# Calculated density, mean nearest-neighbour distance, minimum direct gap and effective electron mass for crystals that contain bismuth

Below are the density, mean nearest-neighbour distance, minimum direct gap and effective electron mass of 9 crystals that contain bismuth. All values were calculated with PBE using GPAW.

| crystal | structure | density (g/cm³) | mean nearest-neighbour distance (Å) | minimum direct gap (eV) | electron mass (mₑ) |
|---|---|---|---|---|---|
| NaBiS2 | R-3m | 5.035 | 2.88 | 1.6 | 0.2 |
| NaSr3BiO6 | R-3c | 5.642 | 2.27 | 2.0 | 0.5 |
| Sc3BiO6 | R3 | 5.665 | 2.11 | 3.1 | 1.4 |
| Sc2AlBiO6 | R3 | 5.745 | 2.02 | 2.6 | 0.9 |
| NaBiBr2F2 | P4mm | 5.892 | 2.67 | 1.5 | 0.3 |
| LaAl2BiO6 | P-3m1 | 6.103 | 1.98 | 2.5 | 0.5 |
| NaNbBi2O6 | P4mm | 6.943 | 2.16 | 1.8 | 0.4 |
| VBi2AsO8 | I-4 | 7.085 | 1.86 | 2.4 | 2.3 |
| SnPbBi2O6 | R-3 | 8.208 | 2.19 | 1.8 | 0.7 |

Of the crystals in the table, NaBiS2 has the largest mean nearest-neighbour distance, at 2.88 Å, and VBi2AsO8 the smallest, at 1.86 Å. On the whole, the mean nearest-neighbour distance goes down as the effective electron mass goes up, although some crystals may not fit the trend. A case that breaks the pattern is Sc3BiO6 next to LaAl2BiO6. Its effective electron mass is larger, 1.4 mₑ compared with 0.5 mₑ, and still its mean nearest-neighbour distance is larger, 2.11 Å compared with 1.98 Å.